The table lists the minimum direct gap, ionisation energy and electron affinity of 9 films that contain gallium. I calculated all values with revTPSS in VASP. The crystal structures used here had been relaxed beforehand with PBE.

```
crystal          crystal structure                     film  minimum direct gap (eV)  ionisation energy (eV)  electron affinity (eV)
ScGaN2(010)                   Pmmn                    6.7 Å                      2.0                     4.1                   2.482
Sc2GaN3(10-10)               P-3m1                    8.2 Å                      1.0                     4.2                   3.365
YSc2GaN4(110)                    –  10 Å, Ga at the surface                      0.3                     4.7                   4.422
AlGa2Sb2As(100)               Imm2                    8.6 Å                      0.5                     4.7                   4.178
AlGa2As3(010)                 Imm2                   18.3 Å                      1.2                     5.1                   4.184
Ga3InAs4(010)                   Cm                    8.3 Å                      1.4                     5.2                   3.821
GaInP2(100)                 Pmn2_1                    8.1 Å                      1.9                     5.5                   3.654
MgScGaO4(11-20)                R3m                    6.7 Å                      3.2                     5.8                   2.619
Ga2O3(0001)                   R-3c                    4.5 Å                      2.4                     6.2                   3.779
```

Where the electron affinity is larger, the minimum direct gap is mostly smaller. An exception to this is Ga3InAs4(010). Its electron affinity (3.821 eV) is larger than that of Sc2GaN3(10-10) (3.365 eV), yet its minimum direct gap (1.4 eV) is larger than the 1.0 eV of Sc2GaN3(10-10). Averaged over the 4 crystals that contain scandium, the electron affinity is 3.222 eV. For the rest it is 3.923 eV. At the top of the electron affinity range is YSc2GaN4(110) with 4.422 eV, and at the bottom is ScGaN2(010) with 2.482 eV.